A computational survey of band gap and mean nearest-neighbour distance in crystals that contain nitrogen

Using the unnamed code at the PBE+D3(BJ) level, we have calculated the band gap and mean nearest-neighbour distance of 7 crystals that contain nitrogen. The results are collected in the table below. The mean atomic mass requires no calculation, as it is fixed by the chemical formula.

\begin{tabular}{lrrrr}
\hline
crystal & structure & band gap (eV) & mean atomic mass (u) & mean nearest-neighbour distance (Å) \\
\hline
B4PN3 & P3m1 & 0.0 & 15 & 1.577 \\
AlBAsN & P-6m2 & 0.0 & 32 & 1.876 \\
InN & rock salt & 0.0 & 64 & 2.334 \\
GaInN2 & P-4m2 & 0.3 & 53 & 2.024 \\
TiPbN2 & P3m1 & 0.4 & 71 & 2.014 \\
ZrPbN2 & P3m1 & 0.9 & 82 & 2.133 \\
HfPbN2 & P3m1 & 1.0 & 103 & 2.119 \\
\hline
\end{tabular}

A monotonic increase in the band gap is found for TiPbN2 0.4 eV, ZrPbN2 0.9 eV, HfPbN2 1.0 eV, whose members differ by one element from the same group. On the whole, the data show a positive tendency, with a higher mean atomic mass mostly found alongside a larger band gap.

GaInN2 and InN run counter to this tendency. The band gap of GaInN2 (0.3 eV) exceeds that of InN (0.0 eV), whereas the mean atomic mass of GaInN2 (53 u) is lower than that of InN (64 u). A mean band gap of 0.8 eV is obtained for the 3 crystals that contain lead, as opposed to 0.1 eV for the rest of the set.